## Films that contain oxygen: minimum direct gap, electron affinity and ionisation energy

This table holds the minimum direct gap, electron affinity and ionisation energy of 10 films that contain oxygen. The numbers come from PBEsol calculations run in VASP 6.6.1.

```
crystal,crystal structure,film,minimum direct gap (eV),electron affinity (eV),ionisation energy (eV)
BiVO4(100),P4/nbm,11.2 Å,1.70,5.397,7.093
Sr2ZrHfO6(100),I4/m,11.5 Å,3.90,2.135,6.028
LaNbSi2O8(100),I-4m2,10.3 Å,2.53,4.471,6.969
Al2Ge2O7(001),C2/c,9.1 Å,3.45,4.554,7.971
Ti2GeSnO8(001),Immm,9.8 Å,1.36,5.828,7.184
Mg3Zn5Sn2O10(11-20),–,"8 Å, Sn at the surface",1.98,3.482,5.327
ZrTiO4(001),C2/m,13.0 Å,3.30,3.663,6.739
TaNbO5(010),Cm,3.8 Å,2.85,4.015,6.763
TiO2(101),P4_2/mnm,7.4 Å,1.90,4.596,6.501
MgGeO3(11-20),R-3,7.4 Å,2.66,4.405,7.038
```

The minimum direct gap is largest for Sr2ZrHfO6(100) (3.90 eV) and smallest for Ti2GeSnO8(001) (1.36 eV). Compare the minimum direct gap and electron affinity columns. Mostly, where the minimum direct gap is larger, the electron affinity is smaller. Not all crystals follow it. Al2Ge2O7(001) has a larger minimum direct gap than Mg3Zn5Sn2O10(11-20), 3.45 eV versus 1.98 eV. Its electron affinity, however, is larger: 4.554 eV versus 3.482 eV.